This table covers 6 crystals that contain potassium. Their band gap, density and mean nearest-neighbour distance come from PBE calculations run in the unnamed plane-wave code. Slightly large volumes are usual with PBE, and the densities are correspondingly slightly too low.

| crystal | structure | band gap (eV) | density (g/cm³) | mean nearest-neighbour distance (Å) |
|---|---|---|---|---|
| K2Pb7 | P-3m1 | 0.00 | 7.73 | 3.4259 |
| RbKCd2O3 | R-3m | 0.00 | 3.17 | 2.4283 |
| K2TaNbO6 | Imm2 | 2.20 | 5.62 | 2.0981 |
| KLiNbSbO6 | R3 | 2.42 | 4.81 | 2.0637 |
| KLiNb2O6 | R3 | 2.67 | 4.16 | 1.9825 |
| KAlF4 | I-4m2 | 6.43 | 2.34 | 1.8923 |

As the band gap increases, the mean nearest-neighbour distance mostly decreases. K2Pb7 has the largest mean nearest-neighbour distance, 3.4259 Å, while KAlF4 has the smallest, 1.8923 Å.